For 12 films with (11-20) faces we compute the ionisation energy, electron affinity and band gap with PBE0@PBE in GPAW 26.7.0. The table gives the values. The structures come from a prior relaxation with PBE.

| crystal | crystal structure | film | ionisation energy (eV) | electron affinity (eV) | band gap (eV) |
|---|---|---|---|---|---|
| Al2SbAs(11-20) | R3m | 6.3 Å | 5.7 | 4.5 | 1.2 |
| Pb2SeS(11-20) | R-3m | 8.6 Å | 5.5 | 3.0 | 2.5 |
| GaInAsP(11-20) | P3m1 | 8.3 Å | 6.0 | 3.4 | 2.6 |
| Cd2TeS(11-20) | R3m | 8.9 Å | 6.4 | 3.7 | 2.8 |
| MgZn3Se2S2(11-20) | P3m1 | 10.0 Å | 7.0 | 3.1 | 3.9 |
| AlN(11-20) | wurtzite | 4.7 Å | 6.6 | 2.7 | 3.9 |
| AlBN2(11-20) | P3m1 | 7.1 Å | 6.2 | 2.2 | 4.0 |
| Tl3ICl2(11-20) | P-6m2 | 9.2 Å | 6.2 | 2.2 | 4.1 |
| AlGaO3(11-20) | R-3 | 4.9 Å | 8.5 | 4.1 | 4.4 |
| NaYS2(11-20) | R-3m | 4.0 Å | 6.7 | 1.9 | 4.9 |
| LiTaO3(11-20) | R3c | 7.8 Å | 8.6 | 3.0 | 5.6 |
| CsMgCl3(11-20) | – | 7 Å, Cl at the surface | 8.2 | 1.4 | 6.7 |

LiTaO3(11-20) gives the highest ionisation energy, 8.6 eV. At the other end, Pb2SeS(11-20) gives 5.5 eV. The table shows a tendency for the band gap to increase with the ionisation energy. A comparison of MgZn3Se2S2(11-20) and Tl3ICl2(11-20) runs against this tendency. MgZn3Se2S2(11-20) has the higher ionisation energy of the two (7.0 eV against 6.2 eV), while its band gap (3.9 eV) is smaller than that of Tl3ICl2(11-20) (4.1 eV).